Using VASP at the PBE level, we calculated the formation energy and net spin moment per atom outside the frozen 4f shells of 8 crystals that contain aluminium. The values are listed below.

```
crystal     structure  formation energy (eV/atom)  net moment per atom, without frozen 4f (μB)
TmAlFe6Au3       R-3c                        0.09                                        1.388
Sm2Al2Fe15       R-3m                       -0.06                                        1.469
Ho3Al2Fe6       Im-3m                       -0.20                                        0.925
TbMn2Al2Ga       Cmcm                       -0.24                                        0.748
TmMnAl3          Pnma                       -0.32                                        0.347
Nd2Mn3Al9        Cmcm                       -0.32                                        0.528
TbMn2Al9Fe       C2/m                       -0.34                                        0.048
ErAl3Ni2       P6/mmm                       -0.66                                        0.000
```

The highest formation energy here is that of TmAlFe6Au3, 0.09 eV/atom, and the lowest is found for ErAl3Ni2, -0.66 eV/atom. There is a general tendency for the net spin moment per atom outside the frozen 4f shells to rise with the formation energy: a higher formation energy mostly goes with a larger net spin moment per atom outside the frozen 4f shells. The trend does not hold everywhere. Compare TmAlFe6Au3 and Sm2Al2Fe15, with a formation energy of 0.09 eV/atom and -0.06 eV/atom respectively. Although TmAlFe6Au3 has the higher formation energy, its net spin moment per atom outside the frozen 4f shells of 1.388 μB is smaller than the 1.469 μB found for Sm2Al2Fe15. The 4 crystals that contain iron have a mean formation energy of -0.13 eV/atom, compared with -0.39 eV/atom for the others.